# Density of states near the Fermi level and Fermi velocity across a set of crystals that contain niobium

Using AM05 in Quantum ESPRESSO, density of states near the Fermi level and Fermi velocity were calculated for 9 crystals that contain niobium, and the table gives the results. The crystal structures were relaxed beforehand with another method, r2SCAN. Only the formula is needed for the mean atomic mass, so this column is not a calculated result.

<table>
<tr><th>crystal</th><th>DOS within 0.2 eV of the Fermi level (states/eV per atom)</th><th>mean Fermi velocity (×10⁵ m/s)</th><th>mean atomic mass (u)</th></tr>
<tr><td>NbSiC2 (P-4m2)</td><td>0.65</td><td>3.4</td><td>36</td></tr>
<tr><td>TiNbCN (P4/mmm)</td><td>0.38</td><td>7.2</td><td>42</td></tr>
<tr><td>NbSi2 (I4/mmm)</td><td>0.31</td><td>6.8</td><td>50</td></tr>
<tr><td>ZrNbSiC (R3m)</td><td>0.73</td><td>3.2</td><td>56</td></tr>
<tr><td>NbSi (Cmmm)</td><td>0.51</td><td>7.4</td><td>60</td></tr>
<tr><td>NbWC2 (Pmm2)</td><td>0.63</td><td>3.6</td><td>75</td></tr>
<tr><td>HfNbSiC (R3m)</td><td>0.73</td><td>3.3</td><td>78</td></tr>
<tr><td>NbRh (Pmma)</td><td>1.02</td><td>4.0</td><td>98</td></tr>
<tr><td>NbPd3 (I4/mmm)</td><td>0.47</td><td>4.5</td><td>103</td></tr>
</table>

In most cases, the density of states near the Fermi level is lower where the Fermi velocity is higher. Compare NbSi with NbSi2: NbSi has the higher Fermi velocity, 7.4 ×10⁵ m/s against 6.8 ×10⁵ m/s, and still its density of states near the Fermi level (0.51 states/eV per atom) is higher than that of NbSi2 (0.31 states/eV per atom). A mean Fermi velocity of 4.1 ×10⁵ m/s belongs to the 5 crystals that contain carbon. For the remaining crystals it is 5.7 ×10⁵ m/s.